We ran r2SCAN calculations in VASP on 11 crystals that contain magnesium, and the table shows the resulting volume per atom and Debye temperature. While the other values are calculated, the mean atomic mass is read off from the composition given by the formula.

```
crystal                    mean atomic mass (u)  volume per atom (Å³)  elastic Debye temperature (K)
CaMg3H8 (Immm)                             10.1                 11.30                         623.12
MgCdO2 (P4/mmm)                            42.2                 11.63                         519.73
CsMgF3 (cubic perovskite)                  42.8                 14.67                         405.59
MgCdO2 (P3m1)                              42.2                 14.06                         345.84
Mg3Sb (Cu3Au type)                         48.7                 22.35                         287.02
MgSe (R3m)                                 51.6                 26.18                         262.78
Mg2TeS (R3m)                               52.1                 27.76                         257.88
MgTe (R3m)                                 76.0                 33.73                         197.03
KMgBi (P4/nmm)                             90.8                 33.57                         182.69
RbMgBi (P4/nmm)                           106.3                 35.93                         160.95
CsMgBi (P4/nmm)                           122.1                 38.63                         140.55
```

There is a general tendency for the mean atomic mass to be lower in crystals whose Debye temperature is higher, with some exceptions. One exception to this is CsMgF3, which has a higher Debye temperature than MgCdO2 (P3m1) (405.59 K against 345.84 K), yet its mean atomic mass of 42.8 u is higher than the 42.2 u of MgCdO2 (P3m1). The highest Debye temperature in the table belongs to CaMg3H8 (623.12 K), and the lowest to CsMgBi (140.55 K).